This table gives the maximum gap near the Fermi level and distance to the site's neighbours of 11 phosphorus-doped crystals. The values come from PBEsol calculations run in VASP 6.6.1.

```
crystal   crystal structure                                                                defect  max. gap near the Fermi level (eV)  mean distance to neighbours (Å)
ZrHf2S6                   –                                      P-doped, sheet, cell of 27 atoms                                0.78                            2.545
Al3InSb4              P-43m                                             P-doped, cell of 32 atoms                                0.81                            2.468
WSe2                      –                                      P-doped, sheet, cell of 36 atoms                                1.61                            2.442
InAlN2                 P3m1                                             P-doped, cell of 36 atoms                                0.93                            2.339
ZrSiC2                  R3m                                             P-doped, cell of 28 atoms                                0.96                            2.331
PtSe2                     –                                      P-doped, sheet, cell of 36 atoms                                0.80                            2.329
Zn2SeS                P-4m2      P-doped, +2% biaxial strain in the (001) plane, cell of 32 atoms                                1.44                            2.298
LiAlO2                 R-3m  P-doped, −0.75% biaxial strain in the (0001) plane, cell of 28 atoms                                4.19                            2.253
Si5SnC6                P31m                                             P-doped, cell of 36 atoms                                2.05                            2.205
AlBAs2           I2_12_12_1                                             P-doped, cell of 32 atoms                                0.74                            2.022
Al2BAs3                P3m1                                             P-doped, cell of 24 atoms                                0.49                            1.971
```

The distance to the site's neighbours ranges from 1.971 Å for P-doped Al2BAs3 to 2.545 Å for P-doped ZrHf2S6. Knowing the maximum gap near the Fermi level of a crystal here gives no clear hint about its distance to the site's neighbours.